# Shear modulus, longitudinal speed of sound and minimum optical phonon frequency computed for a set of crystals with the antifluorite structure

We calculated the shear modulus, longitudinal speed of sound and minimum optical phonon frequency of 6 crystals with the antifluorite structure with r2SCAN. The runs were done in VASP 6.6.1. The table below collects the results.

| crystal | shear modulus (GPa) | longitudinal speed of sound (km/s) | min. optical phonon at Γ (cm⁻¹) |
|---|---|---|---|
| Ga2Pd | 16 | 4.1 | 155.19 |
| In2Pd | 27 | 3.8 | 128.01 |
| In2Au | 22 | 3.2 | 116.25 |
| Cd2C | 39 | 4.3 | 141.22 |
| Al2Pd | 38 | 5.8 | 242.70 |
| K2O | 15 | 4.7 | 160.36 |

A higher longitudinal speed of sound usually goes with a higher minimum optical phonon frequency in this set. Cd2C and Ga2Pd form an exception. Cd2C leads in longitudinal speed of sound, with 4.3 km/s against 4.1 km/s. Its minimum optical phonon frequency is lower nonetheless, with 141.22 cm⁻¹ against 155.19 cm⁻¹. The minimum optical phonon frequency decreases monotonically in Al2Pd 242.70 cm⁻¹, Ga2Pd 155.19 cm⁻¹, In2Pd 128.01 cm⁻¹, where one element goes down its group.